**Results for crystals of space group P2_1/m that contain molybdenum: maximum zone-centre phonon frequency without LO shift, Young's modulus and bulk modulus**

This memo collects calculated maximum zone-centre phonon frequency without LO shift, Young's modulus and bulk modulus for 6 crystals of space group P2_1/m that contain molybdenum. The calculations were run with MACE-MPA-0 in MACE.

| crystal | max. phonon at Γ, no LO shift (cm⁻¹) | Young's modulus (GPa) | bulk modulus (GPa) |
|---|---|---|---|
| MnMoS3 | 420.3 | 54.0 | 29.1 |
| MnGa2Mo | 183.8 | 120.7 | 114.5 |
| AgMo | 166.3 | 128.6 | 136.4 |
| HfMoS3 | 421.5 | 129.3 | 87.6 |
| WMoO6 | 981.3 | 203.1 | 135.2 |
| Hf2TiMoSi2 | 351.8 | 225.2 | 177.3 |

- At the upper end of the Young's modulus values is Hf2TiMoSi2, with 225.2 GPa. At the lower end is MnMoS3, with 54.0 GPa.
- In most cases, a higher bulk modulus goes together with a higher Young's modulus.
- Compare MnGa2Mo and HfMoS3: the bulk modulus is higher for MnGa2Mo (114.5 GPa as opposed to 87.6 GPa), yet the Young's modulus of MnGa2Mo is lower, at 120.7 GPa against 129.3 GPa.
- Although AgMo and WMoO6 share almost the same bulk modulus (136.4 GPa against 135.2 GPa), the Young's modulus of AgMo is 128.6 GPa and that of WMoO6 is 203.1 GPa.